Calculated density of states near the Fermi level, change in volume per atom and distance to the site's neighbours for point defects in crystals that contain lead

Calculated density of states near the Fermi level, change in volume per atom and distance to the site's neighbours for 10 point defects in crystals that contain lead. Method PBE, program GPAW 26.7.0.

| crystal | crystal structure | defect | DOS within 0.4 eV of the Fermi level (states/eV per atom) | change in volume (%) | mean distance to neighbours (Å) |
|---|---|---|---|---|---|
| SiGe2Pb | R3m | 25% Ga | 0.174 | -4.69 | 2.498 |
| PdPb2 | I4/mcm | Sn-doped, cell of 24 atoms | 0.487 | -0.61 | 3.430 |
| SiGePbC | R3m | 14.3% P | 0.141 | 4.08 | 2.254 |
| InPbTe2 | R-3m | 12.5% Cl | 0.429 | 0.75 | 3.236 |
| GePb3C2 | P3m1 | 12.5% B | 0.222 | -0.40 | 2.371 |
| TaPbSe2 | P-6m2 | 11.1% As | 0.375 | -1.03 | 3.287 |
| GePb | zinc blende | Sb-doped, cell of 32 atoms | 0.179 | 1.85 | 2.978 |
| Si3Pb | R3m | 8.33% As | 0.233 | 1.29 | 2.654 |
| Li4GaAu2Pb | R3m | Sn-doped, cell of 32 atoms | 0.284 | -1.06 | 3.005 |
| Si5Ge6Pb | P3m1 | 20% Ga | 0.163 | 1.30 | 2.506 |

- The highest density of states near the Fermi level belongs to Sn-doped PdPb2 (0.487 states/eV per atom) and the lowest to SiGePbC with 14.3% P (0.141 states/eV per atom).
- Crystals with a larger distance to the site's neighbours mostly have a higher density of states near the Fermi level as well.
- Counterexample: distance to the site's neighbours of Si5Ge6Pb with 20% Ga is larger than that of GePb3C2 with 12.5% B (2.506 Å, 2.371 Å), yet the density of states near the Fermi level of Si5Ge6Pb with 20% Ga is lower (0.163 states/eV per atom, 0.222 states/eV per atom).
- Crystals that contain germanium: 5, mean density of states near the Fermi level 0.176 states/eV per atom. All others: mean 0.362 states/eV per atom.